**Films that contain aluminium compared by electron affinity and band gap**

For 15 films that contain aluminium, the electron affinity and band gap were calculated with WC in SIESTA. The results are listed in the table below. The structures used here come from an earlier relaxation with PBEsol.

| crystal | crystal structure | film | electron affinity (eV) | band gap (eV) |
|---|---|---|---|---|
| ScAlN2(11-20) | P3m1 | 5.0 Å | 2.294 | 1.8 |
| AlHO2(010) | Pnma | 7.1 Å | 2.627 | 4.0 |
| Al2O3(100) | C2/m | 11.5 Å | 2.768 | 4.3 |
| AlGaPN(11-20) | P3m1 | 3.5 Å | 3.053 | 2.5 |
| AlCuO2(11-20) | P6_3/mmc | 4.3 Å | 3.454 | 1.4 |
| AlGa2P2N(11-20) | P3m1 | 3.6 Å | 3.530 | 2.2 |
| GaAlAs2(11-20) | P3m1 | 4.0 Å | 3.606 | 1.9 |
| AlGa2Sb2As(010) | Imm2 | 4.2 Å | 3.679 | 1.2 |
| Al2TeC(11-20) | R3m | 7.2 Å | 3.823 | 0.8 |
| AlB2N3(100) | I-4m2 | 8.1 Å | 3.954 | 1.5 |
| AlInO3(11-20) | R3m | 9.7 Å | 4.384 | 1.3 |
| Al4C3(11-20) | R-3m | 5.0 Å | 4.394 | 0.2 |
| Ga3AlAs4(11-20) | P3m1 | 6.0 Å | 4.452 | 0.9 |
| AlAs(110) | zinc blende | 14.1 Å | 4.491 | 0.8 |
| Al2Ga2GeO8(001) | C2/m | 15.2 Å | 5.397 | 1.4 |

As a rule, a larger electron affinity goes with a smaller band gap, though not in every case. Al2Ga2GeO8(001) and Al2TeC(11-20) run against this tendency. Although the electron affinity of Al2Ga2GeO8(001) is larger, 5.397 eV as against 3.823 eV, its band gap (1.4 eV) is larger than that of Al2TeC(11-20) (0.8 eV). Al2Ga2GeO8(001) has the largest electron affinity in the table (5.397 eV). The smallest electron affinity is found for ScAlN2(11-20) (2.294 eV).